### Worked example: density of states near the Fermi level and surface energy of films that contain platinum

We start from 14 films that contain platinum. For each of them the table gives the density of states near the Fermi level and surface energy, calculated at the r2SCAN level with VASP.

| crystal | crystal structure | film | DOS within 0.2 eV of the Fermi level (states/eV per atom) | surface energy (J/m²) |
|---|---|---|---|---|
| PdPt2(110) | I4/mmm | 9.8 Å | 1.67 | 1.9 |
| Pt2Si(10-10) | P-62m | 5.6 Å | 0.38 | 1.7 |
| LiSc2Pt(110) | Heusler | 6.9 Å | 1.19 | 1.4 |
| AlPt(001) | P2_13 | 12.2 Å | 0.22 | 1.5 |
| Al2NiPt(100) | I4/mmm | 8.3 Å | 0.33 | 1.4 |
| MgPd2Pt5(100) | I4/mmm | 5.8 Å | 1.32 | 2.0 |
| NbPt8(001) | I4/mmm | 3.9 Å | 0.95 | 2.2 |
| Pt4B(0001) | R-3m | 21.0 Å | 0.67 | 1.3 |
| LiLu2Pt(110) | Heusler | 4.8 Å | 1.07 | 1.1 |
| Ti2NiPtSi2(100) | Pmn2_1 | 7.4 Å | 0.73 | 2.5 |
| Pd2Pt7(0001) | P-31m | 6.8 Å | 2.30 | 1.6 |
| PaPt3(0001) | P6_3/mmc | 10.1 Å | 0.64 | 1.4 |
| HgPt3(111) | Cu3Au type | 6.9 Å | 1.03 | 1.2 |
| ThPt2Si2(100) | P4/nmm | 8.5 Å | 0.54 | 1.5 |

In this table the surface energy and the density of states near the Fermi level show no clear relation to each other. Among the crystals that contain palladium, 3 in number, the density of states near the Fermi level averages 1.76 states/eV per atom. The other crystals average 0.70 states/eV per atom.